A table of distance to the site's neighbours and change in volume per atom for point defects in crystals that contain oxygen

This table collects calculated distance to the site's neighbours and change in volume per atom for 9 point defects in crystals that contain oxygen, obtained with r2SCAN in the unnamed plane-wave code.

| crystal | crystal structure | defect | mean distance to neighbours (Å) | change in volume (%) |
|---|---|---|---|---|
| Zn5CdO6 | P3m1 | Fe-doped, cell of 48 atoms | 1.923 | 0.485 |
| MgCu2O3 | Pmmn | Li-doped, cell of 48 atoms | 2.042 | -0.781 |
| RuO2 | rutile | 25% Zr | 2.084 | 6.212 |
| Ga2O3 | C2/m | P-doped, cell of 40 atoms | 2.150 | 2.186 |
| In2Ge2O7 | Fd-3m | Bi-doped, cell of 44 atoms | 2.204 | 4.095 |
| LiNbO3 | R3c | Sb-doped, cell of 40 atoms | 2.243 | 4.721 |
| In2O3 | R-3c | H-doped, cell of 40 atoms | 2.327 | 0.976 |
| Mg3Zn2O5 | I4/mmm | 25% In | 2.391 | 9.841 |
| Ta2O5 | Pmmn | 10% Ge | 2.635 | 10.297 |

Ta2O5 with 10% Ge has the largest distance to the site's neighbours in the table, 2.635 Å, and Fe-doped Zn5CdO6 has the smallest, 1.923 Å. The change in volume per atom and the distance to the site's neighbours tend to rise together: a larger change in volume per atom usually goes with a larger distance to the site's neighbours. Compared with H-doped In2O3, RuO2 with 25% Zr has a larger change in volume per atom (6.212 % against 0.976 %) but a smaller distance to the site's neighbours (2.084 Å against 2.327 Å), which runs against the trend.